### Calculated Young's modulus, volume per atom and transverse speed of sound for a set of crystals that contain silicon

I calculated the Young's modulus, volume per atom and transverse speed of sound of 9 crystals that contain silicon with SevenNet-l3i5 in SevenNet 0.13.0. The results are in the table.

```json
[
  {"crystal": "SnSiO4 (Cmmm)", "Young's modulus (GPa)": 308.0, "volume per atom (Å³)": 10.147, "transverse speed of sound (km/s)": 4.608},
  {"crystal": "HfSiGeSnO8 (Imm2)", "Young's modulus (GPa)": 288.4, "volume per atom (Å³)": 10.719, "transverse speed of sound (km/s)": 4.074},
  {"crystal": "Ti3Mo3Si2C4 (P3m1)", "Young's modulus (GPa)": 208.2, "volume per atom (Å³)": 12.075, "transverse speed of sound (km/s)": 3.561},
  {"crystal": "Mo2SiC (P-6m2)", "Young's modulus (GPa)": 216.7, "volume per atom (Å³)": 12.728, "transverse speed of sound (km/s)": 3.301},
  {"crystal": "Ta2NbSi6 (C222)", "Young's modulus (GPa)": 214.8, "volume per atom (Å³)": 14.718, "transverse speed of sound (km/s)": 3.249},
  {"crystal": "W2MoSi4Ge2 (Imm2)", "Young's modulus (GPa)": 247.5, "volume per atom (Å³)": 14.259, "transverse speed of sound (km/s)": 3.181},
  {"crystal": "Si6GeSn5 (P31m)", "Young's modulus (GPa)": 67.0, "volume per atom (Å³)": 27.265, "transverse speed of sound (km/s)": 2.494},
  {"crystal": "FeRhSi (P-62m)", "Young's modulus (GPa)": 125.7, "volume per atom (Å³)": 13.575, "transverse speed of sound (km/s)": 2.452},
  {"crystal": "Ni3IrSi3Ge (Pm)", "Young's modulus (GPa)": 132.1, "volume per atom (Å³)": 13.171, "transverse speed of sound (km/s)": 2.414}
]
```

Of the crystals in the table, SnSiO4 has the highest transverse speed of sound, 4.608 km/s, and Ni3IrSi3Ge the lowest transverse speed of sound, 2.414 km/s. On the whole, the transverse speed of sound is higher where the Young's modulus is higher.

An exception is W2MoSi4Ge2: its Young's modulus is higher than that of Ti3Mo3Si2C4 (247.5 GPa against 208.2 GPa), yet its transverse speed of sound is lower (3.181 km/s against 3.561 km/s). Ni3IrSi3Ge is another exception. Its Young's modulus is higher than that of Si6GeSn5 (132.1 GPa against 67.0 GPa), yet its transverse speed of sound is lower (2.414 km/s against 2.494 km/s).